This table reports the transverse speed of sound and refractive index of 10 crystals that contain aluminium, calculated with PBE using VASP.

```json
[
  {"crystal": "Al2O3", "structure": "R-3", "transverse speed of sound (km/s)": 5.836, "long-wavelength refractive index": 1.78},
  {"crystal": "Li3Al2GaO6", "structure": "P31m", "transverse speed of sound (km/s)": 3.867, "long-wavelength refractive index": 1.81},
  {"crystal": "ScAlGa2O6", "structure": "R3", "transverse speed of sound (km/s)": 4.198, "long-wavelength refractive index": 2.07},
  {"crystal": "AlCuO2", "structure": "R-3m", "transverse speed of sound (km/s)": 3.990, "long-wavelength refractive index": 2.35},
  {"crystal": "Al4AsP3", "structure": "Cm", "transverse speed of sound (km/s)": 4.120, "long-wavelength refractive index": 2.91},
  {"crystal": "Al3GaP4", "structure": "P-43m", "transverse speed of sound (km/s)": 4.194, "long-wavelength refractive index": 2.96},
  {"crystal": "Sc2AlGaN4", "structure": "Cm", "transverse speed of sound (km/s)": 5.043, "long-wavelength refractive index": 2.96},
  {"crystal": "Al4As3P", "structure": "Pmm2", "transverse speed of sound (km/s)": 3.549, "long-wavelength refractive index": 3.03},
  {"crystal": "Al3Ga2InP6", "structure": "P31m", "transverse speed of sound (km/s)": 3.645, "long-wavelength refractive index": 3.05},
  {"crystal": "AlGaInP3", "structure": "Cm", "transverse speed of sound (km/s)": 3.354, "long-wavelength refractive index": 3.15}
]
```

Across the table, the transverse speed of sound ranges from 3.354 km/s for AlGaInP3 to 5.836 km/s for Al2O3. Crystals with a higher transverse speed of sound tend to have a lower refractive index. This does not hold for Sc2AlGaN4 compared with Li3Al2GaO6. With a higher transverse speed of sound, 5.043 km/s versus 3.867 km/s, Sc2AlGaN4 nonetheless has a higher refractive index, 2.96 versus 1.81. A similar transverse speed of sound does not guarantee a similar refractive index: ScAlGa2O6 and Al3GaP4 have 4.198 km/s and 4.194 km/s, respectively, but 2.07 and 2.96. Averaged over the 5 entries that contain phosphorus, the transverse speed of sound is 3.772 km/s, whereas the remaining crystals average 4.587 km/s.